For 13 films with (110) faces, the ionisation energy and minimum direct gap below were calculated with PBEsol+D3(BJ) using GPAW. The structures used here are those relaxed with PBE.

```
crystal	crystal structure	film	ionisation energy (eV)	minimum direct gap (eV)
LiCdAs(110)	half-Heusler	11.2 Å	4.255	0.327
Sn(110)	diamond	4.7 Å, H-capped	4.824	1.455
BAs(110)	zinc blende	20.4 Å	5.101	1.439
GaP(110)	zinc blende	5.8 Å	5.433	0.808
Cd5Te3S2(110)	–	12 Å, S at the surface	5.521	0.812
ZnSe(110)	zinc blende	14.2 Å	5.714	1.533
GaN(110)	zinc blende	6.4 Å	5.886	1.745
GaAgSe2(110)	I-42d	4.3 Å	6.043	2.338
ZnO(110)	zinc blende	9.8 Å	6.059	1.094
ZnBeSe2(110)	I-42d	3.9 Å	6.133	3.299
BaCl2(110)	–	10 Å, Ba at the surface	6.247	4.783
BaCaCl4(110)	–	10 Å, Ca at the surface	6.565	4.343
SiS2(110)	I-42d	10.0 Å	6.752	2.446
```

The ionisation energy mostly follows the minimum direct gap, being higher in crystals whose minimum direct gap is larger. Sn(110) and Cd5Te3S2(110) run against the tendency. Sn(110) has the larger minimum direct gap, 1.455 eV against 0.812 eV, yet the lower ionisation energy, 4.824 eV against 5.521 eV.